## Calculated maximum atomic spin moment, defect formation energy, maximum shift of a host atom and outward shift of the neighbours of point defects in crystals that contain lithium

The table below lists the maximum atomic spin moment, defect formation energy, maximum shift of a host atom and outward shift of the neighbours of 7 point defects in crystals that contain lithium, which we calculate with LDA in VASP.

| crystal | crystal structure | defect | max. spin moment of an atom (μB) | defect formation energy (eV) | max. shift of a host atom (Å) | mean outward shift of neighbours (Å) |
|---|---|---|---|---|---|---|
| KLiMnO2 | C2/m | Li vacancy, cell of 29 atoms | 4.0 | 1.34 | 0.442 | 0.2 |
| Li3FeF6 | P-31m | Li vacancy (site 1 of 2), cell of 29 atoms | 3.8 | 5.29 | 0.162 | 0.1 |
| Li6FeNiN4 | I222 | Li vacancy (next to 4 N), cell of 23 atoms | 1.1 | 1.20 | 0.345 | 0.1 |
| Li2TaNbO6 | R3 | Nb vacancy, cell of 39 atoms | 0.8 | 18.93 | 0.603 | 0.3 |
| Li2TaSbO6 | R3 | Li vacancy (site 1 of 2), cell of 39 atoms | 0.1 | 5.53 | 0.116 | 0.1 |
| LiAsO3 | R-3 | Li vacancy, cell of 39 atoms | 0.1 | 6.06 | 0.104 | 0.0 |
| Li3ClO | Pm-3m | Cl vacancy, cell of 39 atoms | 0.0 | 4.86 | 0.010 | 0.0 |

The maximum atomic spin moment and the maximum shift of a host atom largely go together: a larger maximum atomic spin moment usually comes with a larger maximum shift of a host atom. An exception is the Li vacancy in Li3FeF6: its maximum atomic spin moment of 3.8 μB is larger than that of the Nb vacancy in Li2TaNbO6 (0.8 μB), while its maximum shift of a host atom of 0.162 Å is smaller than that of the Nb vacancy in Li2TaNbO6 (0.603 Å). The maximum atomic spin moment is largest for the Li vacancy in KLiMnO2, at 4.0 μB, and smallest for the Cl vacancy in Li3ClO, at 0.0 μB. Each defect is neutral, and its energy counts the atoms it adds or removes against the pure elements.